## Heat capacity at 300 K and lattice parameter c of crystals of the CdI2 type

Calculated heat capacity at 300 K and lattice parameter c for 7 crystals of the CdI2 type. Method: PBEsol. Code: Quantum ESPRESSO.

\begin{tabular}{lrr}
\hline
crystal & isobaric heat capacity at 300 K (J/(K·mol of atoms)) & c (Å) \\
\hline
PtRu2 & 24.6 & 6.64 \\
CuRu2 & 24.6 & 6.39 \\
IrRu2 & 24.5 & 6.57 \\
BaSi2 & 23.3 & 5.20 \\
CaSi2 & 22.5 & 4.79 \\
Ta2C & 19.9 & 4.92 \\
V2C & 18.5 & 4.48 \\
\hline
\end{tabular}

Sorting by lattice parameter c roughly sorts by heat capacity at 300 K too. A larger lattice parameter c mostly goes with a higher heat capacity at 300 K. IrRu2 and CuRu2 go against this. Lattice parameter c: 6.57 Å for IrRu2, 6.39 Å for CuRu2. Heat capacity at 300 K: 24.5 J/(K·mol of atoms) for IrRu2, 24.6 J/(K·mol of atoms) for CuRu2. So IrRu2 has the larger lattice parameter c but the lower heat capacity at 300 K. Split the table. The 3 crystals that contain ruthenium have a mean heat capacity at 300 K of 24.6 J/(K·mol of atoms). The remaining ones have 21.1 J/(K·mol of atoms).